## Crystals that contain sodium compared by effective hole mass and minimum direct gap

For 9 crystals that contain sodium, the table gives effective hole mass and minimum direct gap. The values come from r2SCAN calculations that I run in VASP. For the structures, I rely on relaxations done with PBEsol before the present calculations. The mean atomic mass is taken from the formula, not from the calculations.

| crystal | structure | hole mass (mₑ) | minimum direct gap (eV) | mean atomic mass (u) |
|---|---|---|---|---|
| Cs2NaBiF6 | Fm-3m | 5.71 | 5.81 | 61.18 |
| Na2AlGaO4 | Pc | 3.14 | 4.11 | 25.84 |
| Na3LiAl4O8 | C2 | 2.53 | 4.56 | 19.49 |
| NaLiNb2O6 | R3 | 2.48 | 3.58 | 31.17 |
| RbNaLi2O2 | Pmn2_1 | 2.17 | 2.10 | 25.72 |
| NaLiCl2 | P4/mmm | 1.23 | 6.50 | 25.21 |
| Na2Mg2CS | P4mm | 1.02 | 1.35 | 23.11 |
| Na2Pd3Se4 | Fddd | 0.95 | 0.73 | 75.68 |
| KNa4LiSb2 | R-3m | 0.48 | 1.03 | 47.69 |

As a rule, though not a strict one, a crystal with a larger effective hole mass also has a larger minimum direct gap. Na2AlGaO4 and NaLiCl2 go against this: Na2AlGaO4 has the larger effective hole mass (3.14 mₑ against 1.23 mₑ), yet its minimum direct gap is smaller, 4.11 eV against 6.50 eV. Cs2NaBiF6 has the largest effective hole mass in the table, 5.71 mₑ, and KNa4LiSb2 the smallest, 0.48 mₑ.